# Table of maximum gap near the Fermi level, distance to the site's neighbours and substitution energy for mercury-doped crystals

For each of 13 mercury-doped crystals, the table gives the maximum gap near the Fermi level, distance to the site's neighbours and substitution energy as calculated with r2SCAN+rVV10 in the unnamed plane-wave code.

```
crystal	crystal structure	defect	max. gap near the Fermi level (eV)	mean distance to neighbours (Å)	substitution energy (eV)
GeSb4Te6S	P-3m1	Hg-doped, cell of 48 atoms	0.412	3.0839	0.377
AlAgS2	P3m1	Hg-doped, cell of 36 atoms	1.761	2.6465	4.082
ZnAg2SiO4	Pc	Hg-doped, cell of 32 atoms	0.705	2.2311	3.102
Ga4CdO7	C2/c	Hg-doped, cell of 24 atoms	1.614	2.1811	6.313
ZnCu2SiTe4	I-42m	Hg-doped, cell of 32 atoms	0.361	2.8011	0.700
Ga2Te5	I4/m	Hg-doped, cell of 56 atoms	1.128	2.8239	1.405
Ga3InAs4	Amm2	Hg-doped, cell of 32 atoms	0.230	2.5707	1.500
Zn4SeS3	R3m	Hg-doped, cell of 32 atoms	1.926	2.5108	1.654
AlGa2In3N6	Cm	Hg-doped, cell of 36 atoms	0.424	2.2481	4.657
InS	Pnnm	Hg-doped, cell of 32 atoms	0.963	2.6980	1.828
Cu2AgPS4	I-42m	Hg-doped, cell of 32 atoms	1.167	2.6441	2.167
CaAl2O4	P2_1/m	Hg-doped, cell of 56 atoms	3.518	2.1447	11.174
In2Si2O7	C2/m	Hg-doped, cell of 33 atoms	2.722	2.3112	5.336
```

Extremes of maximum gap near the Fermi level: maximum 3.518 eV (Hg-doped CaAl2O4), minimum 0.230 eV (Hg-doped Ga3InAs4). A higher substitution energy mostly goes with a larger maximum gap near the Fermi level in these crystals. An exception is Hg-doped AlGa2In3N6: its substitution energy is higher than that of Hg-doped Zn4SeS3 (4.657 eV against 1.654 eV), yet its maximum gap near the Fermi level is smaller (0.424 eV against 1.926 eV). Mean maximum gap near the Fermi level: 2.140 eV for the 4 crystals that contain oxygen, 0.930 eV for the rest. The defect energies given are for neutral defects, with atoms exchanged with the pure elements.